## Computed band gap and effective hole mass for crystals that contain tellurium

Here are 7 crystals that contain tellurium, each with its band gap and effective hole mass as calculated using BEEF-vdW in VASP 6.6.1.

```
crystal              band gap (eV)  hole mass (mₑ)
Zn2TeSe (I-42d)              0.973             0.2
AlAgSnTe4 (I-4)              0.663             0.2
ScAuTe2 (R-3m)               0.324             0.3
MgZnTeSe (Cc)                1.665             0.4
Mg2Al2Te2S3 (P-3m1)          2.383             0.4
Cd2Pb2Te3Se (P3m1)           1.095             1.0
Mg2Sc2Te2S3 (P-3m1)          1.806             4.0
```

Those 3 crystals that contain magnesium come out at 1.6 mₑ for the mean effective hole mass, and the remaining crystals at 0.4 mₑ. On the whole, crystals with a larger effective hole mass also have a larger band gap, though the rule is not strict. The trend is not without exceptions. The effective hole mass of ScAuTe2 is larger than that of Zn2TeSe, 0.3 mₑ compared with 0.2 mₑ, but the band gap of ScAuTe2 is smaller: 0.324 eV against 0.973 eV.

Calculations of this type do not settle whether every crystal listed here can be made, and some of them are purely hypothetical.